Here we give calculated maximum gap near the Fermi level and maximum atomic spin moment for 17 point defects in crystals that contain aluminium. All values come from r2SCAN runs in the unnamed code.

```
crystal,crystal structure,defect,max. gap near the Fermi level (eV),max. spin moment of an atom (μB)
LiAlO2,P4_12_12,"Al vacancy, cell of 31 atoms",4.3,0.58
Sc2AlGaO6,R3,"Sc vacancy (site 2 of 2), cell of 39 atoms",4.2,0.59
Al2O3,R-3c,"Cr-doped, cell of 40 atoms",3.9,2.53
YScAlInO6,R3,"Zn-doped, cell of 40 atoms",3.7,0.14
Al3InO6,R3,"Hg-doped, cell of 40 atoms",3.1,0.17
AlN,wurtzite,"close pair of Na dopants, cell of 48 atoms",2.9,0.67
YAlO3,R32,2.38% N,2.8,0.59
ScZnAlO4,R3m,"Cu-doped, −3% biaxial strain in the (0001) plane, cell of 28 atoms",2.6,0.62
ScAlO3,R3c,25% Pb,2.5,0.16
ZnAlInO4,Imma,"Cd-doped, cell of 28 atoms",2.2,0.16
CaAl2O4,P2_1/m,3.12% P,2.2,0.39
AlGa2N3,Imm2,"Hg-doped, cell of 30 atoms",2.1,0.19
Zn2AlCuS4,I-42m,"Pb-doped, cell of 40 atoms",1.5,0.13
ScAlGa4N6,Cm,"C-doped, cell of 36 atoms",1.3,0.45
AlP,zinc blende,"P vacancy, cell of 53 atoms",1.3,0.05
Al4AsP3,Amm2,"P vacancy (site 2 of 2), cell of 31 atoms",0.9,0.08
AlGaSbAs,R3m,"As-on-Ga antisite, +0.8% biaxial strain in the (0001) plane, cell of 28 atoms",0.4,0.00
```

Of all entries, the Al vacancy in LiAlO2 has the largest maximum gap near the Fermi level, at 4.3 eV, and the As-on-Ga antisite in AlGaSbAs the smallest, at 0.4 eV. Broadly, a larger maximum atomic spin moment goes with a larger maximum gap near the Fermi level in this set. C-doped ScAlGa4N6 runs against this trend: its maximum atomic spin moment is larger than that of Zn-doped YScAlInO6 (0.45 μB against 0.14 μB), yet its maximum gap near the Fermi level, at 1.3 eV, is smaller than the 3.7 eV of Zn-doped YScAlInO6. AlN (close pair of Na dopants) is another exception: its maximum atomic spin moment of 0.67 μB is larger than the 0.58 μB of the Al vacancy in LiAlO2, yet its maximum gap near the Fermi level of 2.9 eV is smaller than the 4.3 eV of the Al vacancy in LiAlO2. Taken as a group, the 10 crystals that contain oxygen have a mean maximum gap near the Fermi level of 3.1 eV, while the others have one of 1.5 eV.